## Minimum direct gap and mean nearest-neighbour distance of crystals that contain sulfur

The table below lists the minimum direct gap and mean nearest-neighbour distance of 10 crystals that contain sulfur, calculated with PBE in VASP. The mean atomic mass is not a calculated result. It follows directly from the chemical formula.

\begin{tabular}{lrrr}
\hline
crystal & minimum direct gap (eV) & mean nearest-neighbour distance (Å) & mean atomic mass (u) \\
\hline
Mg3B2S6 (Pnnm) & 1.98 & 2.035 & 26 \\
Mg3Zn5S8 (Pm) & 2.42 & 2.365 & 41 \\
AlGa3S6 (Cm) & 1.20 & 2.326 & 43 \\
Zn3Se2S (Imm2) & 1.35 & 2.402 & 64 \\
ZrHfS4 (P4/nbm) & 0.83 & 2.514 & 66 \\
Zn5Te2S3 (I-4m2) & 0.98 & 2.467 & 68 \\
KHf2BiS6 (P4/mmm) & 0.50 & 2.659 & 80 \\
TiZnTl2S4 (C2/m) & 0.47 & 2.590 & 81 \\
TlBiS2 (R-3m) & 0.50 & 2.956 & 119 \\
Pb2SeS (P2\_1/m) & 0.46 & 3.027 & 131 \\
\hline
\end{tabular}

At the two ends of the mean nearest-neighbour distance range stand Pb2SeS, at the top with 3.027 Å, and Mg3B2S6, at the bottom with 2.035 Å. On the whole, the higher the mean atomic mass, the larger the mean nearest-neighbour distance. AlGa3S6 goes against the trend when set beside Mg3Zn5S8. Its mean atomic mass is higher, 43 u against 41 u, while its mean nearest-neighbour distance is smaller, 2.326 Å against 2.365 Å.